Calculated band gaps of crystals that contain cadmium

Calculations with PBEsol in GPAW gave the band gaps of the 12 crystals that contain cadmium shown below. All structures had been relaxed with PBE before these calculations. The mean atomic mass is not a computed result. It follows from the chemical formula.

| crystal | structure | mean atomic mass (u) | band gap (eV) |
|---|---|---|---|
| ZnCd2Pt | Pmm2 | 121.32 | 0.00 |
| Mg2ZnCdS4 | Pm | 44.33 | 2.05 |
| MgCd2SnSe4 | Pmm2 | 85.46 | 0.81 |
| Cd2Hg2SeS3 | P3m1 | 100.14 | 0.00 |
| Mg2Cd2HgTe5 | P3m1 | 111.20 | 0.31 |
| MgCd2Te3 | P3m1 | 105.32 | 0.88 |
| CdPbSe2 | P3m1 | 119.39 | 0.91 |
| MgCd2Te2Se | P3m1 | 97.22 | 0.39 |
| ZnCdO2 | R-3m | 52.45 | 0.00 |
| TiCdSb2 | P3m1 | 100.95 | 0.00 |
| Sr2CdReO6 | Fm-3m | 56.99 | 0.00 |
| Cd4Te3Se | Cm | 113.93 | 0.32 |

Averaged over the 5 crystals that contain magnesium, the band gap is 0.89 eV. The remaining crystals average 0.18 eV. Knowing the band gap of a crystal in this table says little about its mean atomic mass.

The band gaps from PBEsol are, as a rule, smaller than measured ones.